# Calculated density and lattice parameter a for crystals of space group P4mm that contain gold

This table covers 11 crystals of space group P4mm that contain gold and gives density and lattice parameter a for each. The values come from PBEsol calculations run in GPAW.

| crystal | density (g/cm³) | a (Å) |
|---|---|---|
| GaCoAgAu | 12.39 | 2.90 |
| Ga4NiCu4Au | 9.61 | 3.17 |
| In4Au3Sn | 11.18 | 3.50 |
| CuAu2Sn | 13.75 | 3.52 |
| AlAuTeSe | 8.23 | 3.93 |
| GaAuTeSe | 9.01 | 3.96 |
| InAuTeSe | 9.05 | 4.08 |
| La2Al6AgAu | 6.00 | 4.34 |
| LiLaAu4Ge4 | 9.99 | 4.36 |
| LuYAu2Bi4 | 12.41 | 4.62 |
| LaYAu2Bi4 | 11.59 | 4.64 |

In this table the density neither rises nor falls with the lattice parameter a in any clear way. Going down a group gives AlAuTeSe 3.93 Å, GaAuTeSe 3.96 Å, InAuTeSe 4.08 Å. The lattice parameter a goes up every time. Compare La2Al6AgAu (lattice parameter a 4.34 Å, density 6.00 g/cm³) with LiLaAu4Ge4 (lattice parameter a 4.36 Å, density 9.99 g/cm³). The lattice parameter a is nearly equal, the density is not.